**Table of band gap and ionisation energy for films that contain zirconium**

Calculations with PBE0@PBE in GPAW 26.7.0 gave the band gap and ionisation energy shown here. The table contains 7 films that contain zirconium. A prior relaxation with PBE provided the structures for these calculations.

```json
[
  {"crystal": "ZrCdSeC(11-20)", "crystal structure": "P3m1", "film": "4.0 Å", "band gap (eV)": 2.864, "ionisation energy (eV)": 4.959},
  {"crystal": "ZrHfO4(010)", "crystal structure": "P2_1/m", "film": "3.6 Å", "band gap (eV)": 6.212, "ionisation energy (eV)": 7.786},
  {"crystal": "ZrGeO4(001)", "crystal structure": "I4_1/a", "film": "8.0 Å", "band gap (eV)": 6.268, "ionisation energy (eV)": 9.203},
  {"crystal": "Na4ZrCO6(100)", "crystal structure": "C2", "film": "9.3 Å", "band gap (eV)": 5.066, "ionisation energy (eV)": 6.013},
  {"crystal": "ZrSnO4(001)", "crystal structure": "I4_1/amd", "film": "3.4 Å", "band gap (eV)": 2.326, "ionisation energy (eV)": 7.380},
  {"crystal": "ZrSiO4(110)", "crystal structure": "I4_1/amd", "film": "9.4 Å", "band gap (eV)": 7.036, "ionisation energy (eV)": 9.475},
  {"crystal": "ZrO2(100)", "crystal structure": "P4_2/nmc", "film": "5.4 Å", "band gap (eV)": 5.261, "ionisation energy (eV)": 6.518}
]
```

Crystals with a larger band gap mostly have a higher ionisation energy as well. This is a tendency, and exceptions occur. Na4ZrCO6(100) and ZrSnO4(001) go against this tendency. Na4ZrCO6(100) has the larger band gap of the two (5.066 eV against 2.326 eV). Yet its ionisation energy is lower (6.013 eV against 7.380 eV). ZrSiO4(110) has the highest ionisation energy, with 9.475 eV. ZrCdSeC(11-20) has the lowest, with 4.959 eV.